## Formation energy, volume per atom and band gap for crystals that contain gallium

Here are formation energy, volume per atom and band gap for 8 crystals that contain gallium. The calculations used PBE and were carried out in VASP.

| crystal | structure | formation energy (eV/atom) | volume per atom (Å³) | band gap (eV) |
|---|---|---|---|---|
| AlGaIn2Sb4 | Fmm2 | -0.132 | 33.20 | 0.0 |
| VGaPb2O6 | P4/mmm | -1.649 | 12.13 | 0.0 |
| Al2Ga2AsN3 | Cm | -0.464 | 13.83 | 0.0 |
| Ga4In3As7 | R3m | -0.271 | 26.28 | 0.0 |
| Zn2Ga3InO8 | Cm | -1.656 | 11.64 | 1.1 |
| MgGa2N2 | R-3m | -0.495 | 11.99 | 1.4 |
| AlGa2N3 | Cmc2_1 | -0.780 | 11.38 | 2.5 |
| SrLaGaO4 | I4mm | -2.716 | 13.69 | 3.4 |

Crystals with a larger band gap mostly have a lower formation energy. Compare MgGa2N2 with VGaPb2O6. The band gap of MgGa2N2, 1.4 eV, is larger than the 0.0 eV of VGaPb2O6. The formation energy of MgGa2N2, -0.495 eV/atom, is higher than the -1.649 eV/atom of VGaPb2O6. This goes against the tendency. The tendency also fails for AlGa2N3 and Zn2Ga3InO8. AlGa2N3 has the larger band gap of the two, with 2.5 eV compared to 1.1 eV. Its formation energy of -0.780 eV/atom is nevertheless higher than the -1.656 eV/atom of Zn2Ga3InO8. Measured band gaps are usually larger than those from PBE. Expect small errors from PBE. Volumes come out slightly large, and densities slightly low.